### Crystals that contain manganese and their maximum atomic spin moment, density of states near the Fermi level and degree of spin polarisation near the Fermi level

The table below lists the maximum atomic spin moment, density of states near the Fermi level and degree of spin polarisation near the Fermi level of 8 crystals that contain manganese, calculated with WC in FLEUR MaX-R8.1. The crystal structures were relaxed with PBEsol before these calculations.

```
crystal	max. spin moment of an atom (μB)	DOS within 0.2 eV of the Fermi level (states/eV per atom)	degree of spin polarisation (%)
Mn3Ge (Cu3Au type)	1.66	1.107	62.58
Li2MnCoO4 (I-4m2)	2.96	0.220	19.03
MnCr3S4 (P2/m)	2.77	0.793	11.78
Li3LaMn2 (P6/mmm)	3.32	0.910	36.43
MnHg2Pb2 (Fmmm)	2.91	0.594	13.78
MnHg2Sn2 (Fmmm)	1.11	0.370	51.15
MnFe3 (P2/m)	2.10	1.080	42.10
MnFeCo6 (P4/mmm)	2.35	1.678	36.91
```

The maximum atomic spin moment ranges from 1.11 μB for MnHg2Sn2 to 3.32 μB for Li3LaMn2. Where the maximum atomic spin moment is larger, the degree of spin polarisation near the Fermi level is in most cases lower. Compared with MnCr3S4, Li3LaMn2 has the larger maximum atomic spin moment (3.32 μB against 2.77 μB), but its degree of spin polarisation near the Fermi level, 36.43 %, is higher than the 11.78 % of MnCr3S4.